## Bulk modulus, shear modulus, Poisson's ratio and volume per atom of crystals that contain sulfur

For 15 crystals that contain sulfur, we compute the bulk modulus, shear modulus, Poisson's ratio and volume per atom with PET-OMat-S+D3(BJ), using UPET, and collect the results in the table below.

\begin{tabular}{lrrrrr}
\hline
crystal & structure & bulk modulus (GPa) & shear modulus (GPa) & Poisson's ratio & volume per atom (Å³) \\
\hline
YScB2S6 & R-3 & 74.4 & 28.00 & 0.333 & 20.08 \\
LaScB2S6 & R-3 & 66.8 & 11.35 & 0.419 & 21.50 \\
Mo2TeSe2S & Pm & 57.3 & 35.17 & 0.245 & 20.27 \\
Ga2S3 & P-3m1 & 54.1 & 32.33 & 0.251 & 18.72 \\
Sr4SeS3 & Pm-3m & 50.8 & 33.17 & 0.232 & 27.68 \\
Cd4TeSeS2 & Cm & 49.7 & 13.50 & 0.376 & 28.28 \\
LiInS2 & I-42d & 42.0 & 16.88 & 0.323 & 22.14 \\
ZrHfS4 & C2/m & 41.9 & 28.22 & 0.225 & 21.66 \\
ZrS2 & CdI2 type & 41.2 & 27.53 & 0.227 & 21.82 \\
GeSeS & P6\_3mc & 38.5 & 20.94 & 0.270 & 21.15 \\
Sn3SeS5 & P3m1 & 37.0 & 18.77 & 0.283 & 23.19 \\
Cd3HgTe3S & R3m & 36.0 & 12.84 & 0.341 & 32.11 \\
Sn4Se7S & Cm & 35.8 & 17.90 & 0.286 & 25.40 \\
GaTlS2 & P-6m2 & 31.6 & 16.87 & 0.273 & 24.48 \\
Ga5InSe4S2 & Cm & 30.8 & 17.98 & 0.255 & 24.31 \\
\hline
\end{tabular}

Crystals with a higher Poisson's ratio tend to have a lower shear modulus. The trend breaks for YScB2S6 and GaTlS2. Although the Poisson's ratio of YScB2S6 is higher (0.333, compared with 0.273 for GaTlS2), the shear modulus of YScB2S6 is higher (28.00 GPa, compared with 16.87 GPa).

With a Poisson's ratio of 0.251 for Ga2S3 and 0.255 for Ga5InSe4S2, the two crystals are almost equal in this respect, yet the shear modulus is 32.33 GPa for Ga2S3 and 17.98 GPa for Ga5InSe4S2. The highest shear modulus we find is that of Mo2TeSe2S, 35.17 GPa, and the lowest shear modulus is that of LaScB2S6, 11.35 GPa.